### Crystals of space group Cmcm: formation energy and density

This brief collects calculated values of formation energy and density for 15 crystals of space group Cmcm. All calculations were done with r2SCAN in GPAW.

| crystal | formation energy (eV/atom) | density (g/cm³) |
|---|---|---|
| AlMoB | -0.4827 | 6.396 |
| SrTlI3 | -1.6302 | 5.108 |
| HfAl | -0.4587 | 9.066 |
| ZrHfAl6 | -0.4906 | 5.249 |
| LaCoPb2 | -0.2600 | 10.069 |
| TiB | -0.8849 | 4.598 |
| Pd3Mo2 | -0.0230 | 11.293 |
| KTaO3 | -2.6547 | 4.468 |
| WSiGe | -0.0723 | 11.040 |
| YRe2SiC | -0.5833 | 10.775 |
| CaSi | -0.6029 | 2.377 |
| NiB | -0.2348 | 7.285 |
| LiAg | -0.1238 | 5.664 |
| NaBF4 | -3.1631 | 2.593 |
| Ag2S | -0.1298 | 6.742 |

Of all entries, CaSi shows the lowest density, 2.377 g/cm³, while Pd3Mo2 shows the highest, 11.293 g/cm³. Crystals with a higher density tend to have a higher formation energy as well. One exception is YRe2SiC. Its density of 10.775 g/cm³ is higher than the 5.664 g/cm³ of LiAg, but its formation energy, -0.5833 eV/atom, is lower than that of LiAg, -0.1238 eV/atom.